Calculated electron affinity and minimum direct gap for single layers that contain bromine

The table below gives the electron affinity and minimum direct gap for 9 single layers that contain bromine. All numbers come from PBE calculations run in VASP.

| crystal | electron affinity (eV) | minimum direct gap (eV) |
|---|---|---|
| CdSnBr6 | 5.21 | 2.04 |
| ZnSnBr6 | 5.20 | 2.00 |
| S3Br | 5.07 | 0.22 |
| LiGaBr4 | 4.89 | 2.16 |
| Sn2BrN | 4.73 | 0.77 |
| Hg2Br3Cl | 4.34 | 3.00 |
| Cd2Br3Cl | 4.08 | 3.26 |
| Zn2Br3Cl | 3.57 | 3.56 |
| KBr | 1.61 | 4.43 |

The columns for minimum direct gap and electron affinity show a trend. The electron affinity mostly decreases as the minimum direct gap increases. The trend does not hold for CdSnBr6 and S3Br. CdSnBr6 has a minimum direct gap of 2.04 eV, while S3Br has 0.22 eV. However, CdSnBr6 has an electron affinity of 5.21 eV, which is larger than the 5.07 eV of S3Br.